Outward shift of the neighbours and density of states near the Fermi level for point defects in crystals that contain tellurium

We calculated the outward shift of the neighbours and density of states near the Fermi level of 17 point defects in crystals that contain tellurium with rVV10, using the unnamed plane-wave code, and the results are listed below.

| crystal | crystal structure | defect | mean outward shift of neighbours (Å) | DOS within 0.4 eV of the Fermi level (states/eV per atom) |
|---|---|---|---|---|
| HfPtTe2Se2 | P3m1 | Pt vacancy, cell of 23 atoms | -0.160 | 0.5 |
| WMoTe4 | Pm | Te-on-Mo antisite (site 2 of 2), cell of 24 atoms | 0.206 | 0.4 |
| Zr3PtTe4S4 | Pm | S vacancy (site 3 of 4), cell of 23 atoms | 0.057 | 0.4 |
| CuTe | Pmmn | Te vacancy, cell of 31 atoms | 0.098 | 0.5 |
| Hf2Te3S | C2/m | Hf-on-Te antisite (site 2 of 3), cell of 36 atoms | 0.023 | 0.4 |
| Sn2TeSeS2 | P1 | Se-on-Sn antisite (site 3 of 4), cell of 24 atoms | 0.005 | 0.3 |
| Ta2W2TeS7 | P3m1 | Te-on-S antisite (site 3 of 7), cell of 36 atoms | 0.134 | 0.5 |
| P8TeSe3 | P3m1 | P vacancy (site 5 of 8), cell of 47 atoms | 0.268 | 0.3 |
| TiReMo2Te8 | Pmm2 | Te vacancy (next to 2 Mo and 1 Re), cell of 23 atoms | 0.036 | 0.6 |
| Ge3Bi2Te6 | R3m | Ge vacancy (site 2 of 3), cell of 32 atoms | -0.049 | 0.2 |
| WMo3Te6Se2 | – | Mo vacancy (next to 2 Mo, 1 Se and 5 Te), sheet, cell of 23 atoms | -0.010 | 0.4 |
| TiWMo2Te8 | Imm2 | Te vacancy (site 3 of 4), cell of 23 atoms | -0.056 | 0.6 |
| ZrMoTe4 | P2_1/m | Te vacancy (site 4 of 4), cell of 23 atoms | 0.141 | 0.5 |
| Zr3TiTe7Se | P3m1 | Ti-on-Te antisite (site 2 of 7), cell of 36 atoms | -0.075 | 0.7 |
| GaAuSb2Te5 | P3m1 | Au vacancy, cell of 35 atoms | 0.018 | 0.5 |
| ZrTe2 | CdI2 type | Zr vacancy, cell of 26 atoms | -0.056 | 0.3 |
| ReMo3Te8 | Pmm2 | Te vacancy (site 4 of 4), cell of 23 atoms | -0.088 | 0.4 |

Sorting by outward shift of the neighbours does not bring any clear order into density of states near the Fermi level for this set. Among these crystals, the P vacancy in P8TeSe3 has the largest outward shift of the neighbours (0.268 Å) and the Pt vacancy in HfPtTe2Se2 the smallest (-0.160 Å).